In this section we look at 13 crystals that contain lithium, whose minimum direct gap and volume per atom were calculated with r2SCAN in the unnamed plane-wave code and are given in the table below.

| crystal | structure | minimum direct gap (eV) | volume per atom (Å³) |
|---|---|---|---|
| LiAsF6 | R-3 | 6.78 | 13.3 |
| LiAlO2 | P4_12_12 | 5.50 | 10.4 |
| Na4LiBr5 | I4/mmm | 5.01 | 25.3 |
| LiTaO3 | Cmcm | 4.38 | 14.0 |
| LiC | Immm | 3.98 | 11.7 |
| Li8S3O | Pm-3m | 3.55 | 13.4 |
| LiTaO3 | P4/mbm | 3.28 | 11.3 |
| Li2WSiO6 | P4/m | 2.61 | 9.4 |
| LiInO2 | P6_3/mmc | 2.44 | 13.4 |
| NaLiIn2Se4 | C222_1 | 1.97 | 29.7 |
| CsLiNb2O6 | P4/mmm | 1.90 | 13.1 |
| Na2LiRh3O6 | C2/m | 1.86 | 10.3 |
| LiInCo4Se8 | F-43m | 0.87 | 19.5 |

Comparing the volume per atom with the minimum direct gap, we find no clear pattern connecting the two for these crystals. In the table, NaLiIn2Se4 has the largest volume per atom and Li2WSiO6 the smallest, with values of 29.7 Å³ and 9.4 Å³ respectively.

Among the crystals, 3 contain sodium. Their volume per atom averages 21.8 Å³, and that of the others averages 12.9 Å³. Compare LiAlO2 with Na2LiRh3O6: their volume per atom is almost the same, 10.4 Å³ against 10.3 Å³, while their minimum direct gap stands well apart, 5.50 eV against 1.86 eV.